Calculated maximum shift of a host atom, outward shift of the neighbours and density of states near the Fermi level for point defects in crystals that contain zirconium

We calculated the maximum shift of a host atom, outward shift of the neighbours and density of states near the Fermi level of 18 point defects in crystals that contain zirconium with PBEsol, using the unnamed plane-wave code. The table collects the results.

| crystal | crystal structure | defect | max. shift of a host atom (Å) | mean outward shift of neighbours (Å) | DOS within 0.4 eV of the Fermi level (states/eV per atom) |
|---|---|---|---|---|---|
| Zr3Sn | Fm-3m | Sn-on-Zr antisite (next to 8 Zr), cell of 32 atoms | 0.137 | −0.04 | 1.054 |
| ZrHfFe4 | P-6m2 | Fe vacancy (site 3 of 3), cell of 35 atoms | 0.049 | −0.02 | 0.992 |
| ZrTiCoSi2 | I-4m2 | Co vacancy, cell of 24 atoms | 0.213 | −0.06 | 0.869 |
| ZrHf3Mo8 | R3m | Hf vacancy (next to 3 Hf, 12 Mo and 1 Zr), cell of 35 atoms | 0.018 | −0.01 | 0.726 |
| Zr2Sb | I4/mmm | Zr vacancy (5-fold site), cell of 29 atoms | 0.091 | −0.09 | 0.708 |
| ZrTi3Mo4Si8 | C2 | Ti-on-Mo antisite (next to 6 Si), cell of 32 atoms | 0.081 | 0.05 | 0.641 |
| ZrVP | Pnma | V-on-P antisite, cell of 24 atoms | 0.085 | 0.03 | 0.637 |
| ZrHfN | Pmn2_1 | Hf-on-Zr antisite, cell of 24 atoms | 0.022 | −0.02 | 0.458 |
| Zr2HfTiSi4 | Pm | Zr vacancy (site 1 of 2), cell of 31 atoms | 0.150 | −0.10 | 0.423 |
| ZrHfTiN3 | Imm2 | N vacancy (site 3 of 3), cell of 29 atoms | 0.110 | 0.07 | 0.402 |
| Zr4HfSe10 | R-3m | Se vacancy (site 3 of 5), cell of 44 atoms | 0.461 | 0.02 | 0.374 |
| Zr2Hf2TiN5 | R3m | Hf-on-Ti antisite, cell of 40 atoms | 0.040 | 0.04 | 0.318 |
| ZrHfN2 | Pm | N vacancy (site 1 of 6), cell of 23 atoms | 0.042 | 0.04 | 0.315 |
| ZrHfC2 | R-3m | Zr vacancy, cell of 27 atoms | 0.104 | 0.10 | 0.296 |
| Zr2HfN3 | Cm | N vacancy (site 1 of 6), cell of 35 atoms | 0.083 | 0.04 | 0.284 |
| Zr4CN3 | C2/m | Zr vacancy (next to 2 C and 4 N), cell of 31 atoms | 0.127 | 0.09 | 0.272 |
| ZrTaC2 | R-3m | Zr-on-Ta antisite, cell of 28 atoms | 0.050 | 0.05 | 0.268 |
| ZrHf7CN7 | Cm | N vacancy (site 6 of 7), cell of 31 atoms | 0.077 | 0.04 | 0.256 |

The maximum shift of a host atom ranges from 0.018 Å for the Hf vacancy in ZrHf3Mo8 up to 0.461 Å for the Se vacancy in Zr4HfSe10. Sorting by outward shift of the neighbours does not bring the maximum shift of a host atom into any clear order.